This table covers 7 crystals of the CdI2 type that contain oxygen. Its columns hold the density and lattice parameter a, which we obtain from rVV10 calculations in the unnamed code.

| crystal | density (g/cm³) | a (Å) |
|---|---|---|
| HfO2 | 8.3 | 3.2708 |
| SnO2 | 6.1 | 3.2564 |
| PtO2 | 10.5 | 3.1883 |
| TaO2 | 9.2 | 3.0783 |
| GeO2 | 5.1 | 2.9299 |
| NiO2 | 5.0 | 2.8427 |
| SiO2 | 3.4 | 2.7144 |

On the whole, the crystals with the higher density also have the larger lattice parameter a. Compare PtO2 and HfO2. The density of PtO2 is higher, 10.5 g/cm³ against 8.3 g/cm³, but its lattice parameter a is smaller: 3.1883 Å against 3.2708 Å. Compare also TaO2 and SnO2: the density is 9.2 g/cm³ for TaO2 and 6.1 g/cm³ for SnO2, so TaO2 has the higher density. The lattice parameter a, however, is smaller for TaO2 (3.0783 Å) than for SnO2 (3.2564 Å). Going down the group in SiO2 3.4 g/cm³, GeO2 5.1 g/cm³, SnO2 6.1 g/cm³, the density increases every time. PtO2 has the highest density in the table, 10.5 g/cm³, and SiO2 has the lowest density, 3.4 g/cm³.